Ionisation energy, electron affinity and band gap of 9 films with (100) faces that contain phosphorus, from r2SCAN calculations in GPAW. The structures used had been relaxed with PBEsol.

| crystal | crystal structure | film | ionisation energy (eV) | electron affinity (eV) | band gap (eV) |
|---|---|---|---|---|---|
| AlGa2As2P(100) | I-4m2 | 5.9 Å | 5.47 | 4.97 | 0.493 |
| Ba5P4(100) | Pnma | 8.3 Å | 2.10 | 1.29 | 0.813 |
| Ga3As2P(100) | Imm2 | 7.9 Å | 5.36 | 4.02 | 1.341 |
| AlGa2AsP2(100) | I-4m2 | 7.8 Å | 5.57 | 4.16 | 1.404 |
| GaIn2P3(100) | I-4m2 | 8.1 Å | 5.43 | 3.99 | 1.433 |
| Al5As4P(100) | Imm2 | 8.0 Å | 5.74 | 4.21 | 1.532 |
| Ga2InP3(100) | Imm2 | 7.9 Å | 5.57 | 4.02 | 1.546 |
| Al2GaP3(100) | Imm2 | 7.7 Å | 5.93 | 4.29 | 1.638 |
| GaIn4P5(100) | Imm2 | 4.1 Å | 5.63 | 3.62 | 2.014 |

- On the whole, the larger the band gap, the higher the ionisation energy.
- Ga3As2P(100) and AlGa2As2P(100) go against this. Ga3As2P(100) has the larger band gap (1.341 eV against 0.493 eV) but a lower ionisation energy (5.36 eV against 5.47 eV).
- Ionisation energy is highest for Al2GaP3(100) (5.93 eV) and lowest for Ba5P4(100) (2.10 eV).